Calculated lattice parameter a and minimum direct gap of crystals of space group P2_1/c that contain oxygen

The table covers 6 crystals of space group P2_1/c that contain oxygen. Each row gives lattice parameter a and minimum direct gap as calculated with LDA, using CP2K 2026.2.

<table>
<tr><th>crystal</th><th>a (Å)</th><th>minimum direct gap (eV)</th></tr>
<tr><td>CaLa2TiO6</td><td>5.61</td><td>3.39</td></tr>
<tr><td>La2MgTiO6</td><td>5.50</td><td>3.37</td></tr>
<tr><td>ZrO2</td><td>5.08</td><td>3.62</td></tr>
<tr><td>SiGeO4</td><td>5.07</td><td>3.37</td></tr>
<tr><td>Sn2P2O7</td><td>5.05</td><td>3.23</td></tr>
<tr><td>TiO2</td><td>4.73</td><td>2.20</td></tr>
</table>

CaLa2TiO6 has the largest lattice parameter a in the table, 5.61 Å, and TiO2 the smallest, 4.73 Å. Crystals with a larger minimum direct gap mostly have a larger lattice parameter a as well, though not without exception. Compare ZrO2 with CaLa2TiO6. The minimum direct gap is 3.62 eV for ZrO2 and 3.39 eV for CaLa2TiO6. The lattice parameter a is 5.08 Å and 5.61 Å. So ZrO2 has the larger minimum direct gap and yet the smaller lattice parameter a.